Results for point defects in crystals that contain phosphorus: change in volume per atom and distance to the site's neighbours

Here we report calculated change in volume per atom and distance to the site's neighbours for 13 point defects in crystals that contain phosphorus. All values come from PBE calculations run in Quantum ESPRESSO.

| crystal | crystal structure | defect | change in volume (%) | mean distance to neighbours (Å) |
|---|---|---|---|---|
| Pb2PF | R-3m | 12.5% S | 0.36 | 2.9596 |
| In2SbP | Pmm2 | 12.5% Te | 0.94 | 2.9391 |
| InB2P3 | R3 | 25% Sn | 11.09 | 2.6830 |
| Nb3AsP2 | C2 | 25% Si | 1.13 | 2.6012 |
| AlGa5Sb3P3 | P3m1 | 5% Ge | 0.40 | 2.5936 |
| Nb6AsP5 | C2 | 16.7% Ti | −0.36 | 2.5438 |
| MoP | WC type | 25% Se, −0.8% biaxial strain in the (0001) plane | 2.04 | 2.5058 |
| Ga3InP4 | P-43m | 25% Si | 1.96 | 2.4589 |
| GaInAsP | R3m | 14.3% Zn | −1.98 | 2.4185 |
| Al2PN | Cm | 25% Si, −2.25% biaxial strain in the (10-10) plane | 0.42 | 2.3196 |
| In6PN5 | Cm | Ge-doped, cell of 36 atoms | −1.00 | 2.0424 |
| Ga2PN | P-4m2 | C-doped, cell of 32 atoms | 0.16 | 2.0322 |
| Ag2PdP2O7 | C2/c | F-doped, cell of 24 atoms | 3.84 | 1.8497 |

Knowing the change in volume per atom of a crystal in this set says little about its distance to the site's neighbours. The change in volume per atom ranges from −1.98 % for GaInAsP with 14.3% Zn to 11.09 % for InB2P3 with 25% Sn.